## Computed density, lattice parameter a and formation energy for crystals of space group Imma that contain oxygen

The following table gives calculated values for 9 crystals of space group Imma that contain oxygen. The density, lattice parameter a and formation energy were computed with PBE, and all runs were performed with the unnamed plane-wave code.

| crystal | density (g/cm³) | a (Å) | formation energy (eV/atom) |
|---|---|---|---|
| SrRuO3 | 6.34 | 5.5658 | -1.78 |
| GaInCdO4 | 6.53 | 6.2668 | -1.51 |
| Co2RuO4 | 6.58 | 5.5572 | -0.86 |
| La2ZrHfO7 | 6.87 | 7.6659 | -3.51 |
| Al3O4 | 3.49 | 5.5695 | -2.53 |
| SrHfO3 | 7.46 | 5.8388 | -3.33 |
| MgZnSnO4 | 5.46 | 6.1488 | -1.81 |
| MnZnNiO4 | 5.57 | 5.8410 | -1.37 |
| TiZnNiO4 | 5.17 | 5.9618 | -1.90 |

The density ranges from 3.49 g/cm³ for Al3O4 to 7.46 g/cm³ for SrHfO3. For these crystals, density and formation energy appear to vary independently of each other.